# Computed change in volume per atom and maximum gap near the Fermi level of selected point defects in crystals that contain hafnium

We calculated the change in volume per atom and maximum gap near the Fermi level of 11 point defects in crystals that contain hafnium with r2SCAN, using VASP. The results are collected in the table.

```
crystal	crystal structure	defect	change in volume (%)	max. gap near the Fermi level (eV)
HfSn3S8	R-3m	Sb-doped, cell of 24 atoms	0.5	0.210
Hf3N4	I-43d	Bi-doped, cell of 28 atoms	3.2	0.515
Hf4CoIr3Sb4	P-43m	Sn-doped, cell of 24 atoms	0.3	1.254
HfSn3O8	P2/m	12.5% N	2.0	1.391
HfGe3O8	Cmmm	6.25% N	0.9	2.254
Hf2GeSnO8	Immm	Sc-doped, cell of 36 atoms	0.2	2.810
HfSi2SnO8	I-4m2	25% In	7.5	3.095
HfSnO4	Cmmm	Ga-doped, cell of 24 atoms	-1.7	3.212
HfO2	rutile	25% F	5.0	3.658
Zr3HfO8	Amm2	Ti-doped, cell of 24 atoms	-2.0	3.961
HfSiO4	I4_1/amd	16.7% Na	2.3	4.634
```

In this table, the change in volume per atom and the maximum gap near the Fermi level show no clear relation. Of the crystals in the table, HfSi2SnO8 with 25% In has the largest change in volume per atom (7.5 %) and Ti-doped Zr3HfO8 the smallest (-2.0 %).